Using SevenNet at the SevenNet-l3i5+D3(BJ) level, we obtained the shear modulus, elastic constant C12, volume per atom and elastic constant C11 of 16 crystals of three elements, as listed below.

| crystal | shear modulus (GPa) | C12 (GPa) | volume per atom (Å³) | C11 (GPa) |
|---|---|---|---|---|
| CaPb2I6 (P3m1) | 5.64 | 9.53 | 41.08 | 23.53 |
| AgInTe2 (I-42d) | 9.56 | 34.74 | 33.43 | 46.81 |
| Mg2PBr (R3m) | 9.75 | 50.60 | 25.98 | 74.04 |
| ZnPbP2 (I-42d) | 22.20 | 44.29 | 23.98 | 71.99 |
| NaAsSe2 (R-3m) | 22.76 | 31.49 | 22.70 | 87.91 |
| HfRhBi (half-Heusler) | 35.13 | 122.07 | 21.49 | 190.55 |
| Al5AsP4 (R3m) | 39.37 | 66.72 | 20.66 | 156.49 |
| Zn4CdS5 (R3m) | 24.52 | 53.88 | 20.56 | 111.34 |
| NbRhPb (half-Heusler) | 9.22 | 115.63 | 20.22 | 178.86 |
| YScF6 (P-3m1) | 43.00 | 67.14 | 13.53 | 158.65 |
| ScInO3 (R-3) | 66.59 | 145.20 | 12.38 | 276.10 |
| NaNbO3 (R3c) | 40.13 | 78.80 | 12.24 | 191.42 |
| SrZn3O4 (R-3m) | 42.76 | 123.28 | 11.38 | 198.22 |
| HfSi5C6 (P3m1) | 74.37 | 125.70 | 11.14 | 346.06 |
| Si4GeC5 (R3m) | 125.61 | 156.16 | 10.63 | 401.25 |
| BNO4 (I-4) | 104.45 | -27.16 | 7.82 | 236.74 |

At 156.16 GPa, the elastic constant C12 of Si4GeC5 is the highest in the table. That of BNO4, -27.16 GPa, is the lowest. Crystals with a higher elastic constant C12 tend to have a higher elastic constant C11 as well. Exceptions do occur. Al5AsP4 has a higher elastic constant C12 than BNO4 (66.72 GPa against -27.16 GPa), yet its elastic constant C11 is lower (156.49 GPa against 236.74 GPa).